10 crystals of the WC type, lattice parameter c and density. All values calculated with PBE+rVV10L in VASP 6.6.1.

```json
[
  {"crystal": "WC", "c (Å)": 2.844, "density (g/cm³)": 15.5},
  {"crystal": "MoN", "c (Å)": 2.848, "density (g/cm³)": 9.0},
  {"crystal": "NbC", "c (Å)": 2.871, "density (g/cm³)": 7.5},
  {"crystal": "NbN", "c (Å)": 2.876, "density (g/cm³)": 8.2},
  {"crystal": "MoP", "c (Å)": 3.192, "density (g/cm³)": 7.3},
  {"crystal": "WP", "c (Å)": 3.211, "density (g/cm³)": 12.3},
  {"crystal": "TaP", "c (Å)": 3.338, "density (g/cm³)": 11.1},
  {"crystal": "InAu", "c (Å)": 3.537, "density (g/cm³)": 11.3},
  {"crystal": "InCu", "c (Å)": 4.165, "density (g/cm³)": 8.2},
  {"crystal": "InAg", "c (Å)": 4.660, "density (g/cm³)": 8.9}
]
```

Density ranges from 7.3 g/cm³ for MoP to 15.5 g/cm³ for WC. Lattice parameter c and density show no clear relation in this table. With only one element changing down its group, the density grows at each step (InCu 8.2 g/cm³, InAg 8.9 g/cm³, InAu 11.3 g/cm³). The lattice parameter c of MoP (3.192 Å) is close to that of WP (3.211 Å). Their densities differ clearly: 7.3 g/cm³ against 12.3 g/cm³.